# Point defects in crystals that contain tin compared by density of states near the Fermi level and defect formation energy

Calculated with PBEsol in VASP 6.6.1, the density of states near the Fermi level and defect formation energy of 12 point defects in crystals that contain tin are collected in the table below.

```
crystal,crystal structure,defect,DOS within 0.4 eV of the Fermi level (states/eV per atom),defect formation energy (eV)
MgSnS2,Pmmm,"S interstitial, cell of 25 atoms",0.03,1.250
Si2GeSn,P3m1,"Si-on-Ge antisite, cell of 36 atoms",0.09,0.043
BaCdSnH2,P3m1,"Sn-on-Cd antisite, cell of 40 atoms",0.13,0.610
SiGe2Sn,P3m1,"Sn vacancy, cell of 35 atoms",0.21,2.456
SnC,R3m,"Sn vacancy (site 4 of 4), cell of 31 atoms",0.22,5.944
Si4GeSn5,R3m,"Li interstitial, cell of 31 atoms",0.24,-0.140
CuAg5Sn2,Pmm2,"O interstitial, cell of 33 atoms",0.27,-0.473
CdSnTe2,R-3m,"Te vacancy, cell of 27 atoms",0.28,1.804
Sn4Te3S5,Cm,"S vacancy (site 2 of 4), cell of 23 atoms",0.28,1.236
MgRuSn4,I4/mcm,"Ru-on-Mg antisite, cell of 24 atoms",0.34,1.112
Ir3SnO8,P2/m,"H interstitial, cell of 25 atoms",0.36,-0.071
Ni3Sn,Pmmn,"Ni vacancy (site 2 of 2), cell of 31 atoms",0.78,0.503
```

Density of states near the Fermi level ranges from 0.03 states/eV per atom for the S interstitial in MgSnS2 up to 0.78 states/eV per atom for the Ni vacancy in Ni3Sn. No clear relation between defect formation energy and density of states near the Fermi level shows up in this table. The defects are neutral, and their energies are for atoms exchanged with the pure elements.